Calculated elastic constant C11, band gap and mean nearest-neighbour distance of crystals of space group I-4

Using Quantum ESPRESSO 7.5 at the PBEsol level, we calculated the elastic constant C11, band gap and mean nearest-neighbour distance of 8 crystals of space group I-4. The results are tabulated below.

```
crystal    C11 (GPa)  band gap (eV)  mean nearest-neighbour distance (Å)
Zn2GaPN4      288.30           2.45                                1.787
MgAl2GeN4     253.34           2.98                                1.909
ScAl2GaN4     244.78           3.06                                1.930
MgGa2GeN4     241.25           1.97                                1.919
MgIn2GeN4     194.12           0.88                                1.975
LiAlGeO4       80.87           3.99                                1.804
ZnAlInSe4      57.94           1.44                                2.445
Al2HgTe4       45.25           1.05                                2.662
```

Sorting the table by mean nearest-neighbour distance shows the elastic constant C11 generally decreasing, with some exceptions. Compare ScAl2GaN4 with LiAlGeO4: the former has the larger mean nearest-neighbour distance, at 1.930 Å against 1.804 Å, but its elastic constant C11 of 244.78 GPa is higher than the 80.87 GPa of LiAlGeO4.

The elastic constant C11 decreases at each step along MgAl2GeN4 253.34 GPa, MgGa2GeN4 241.25 GPa, MgIn2GeN4 194.12 GPa, in which a single element is replaced by the next one down its group. In terms of elastic constant C11, the extremes are Zn2GaPN4 (288.30 GPa) and Al2HgTe4 (45.25 GPa). The mean elastic constant C11 is 244.36 GPa among the 5 crystals that contain nitrogen and 61.35 GPa among the rest.